Below are 13 crystals with the rutile structure with their density and lattice parameter c, as calculated using CP2K 2026.2 with optB88-vdW.

```
crystal  density (g/cm³)  c (Å)
MgF2                3.03   3.13
SiO2                4.19   2.69
ZnF2                4.75   3.20
PdF2                5.71   3.56
GeO2                5.92   2.93
SnO2                6.59   3.26
RuO2                6.87   3.14
OsS2                7.90   3.70
OsSe2               9.09   3.91
HfO2                9.35   3.22
WO2                10.75   2.70
OsO2               11.36   3.21
IrO2               11.48   3.18
```

Density and lattice parameter c do not appear to be related in any clear way here.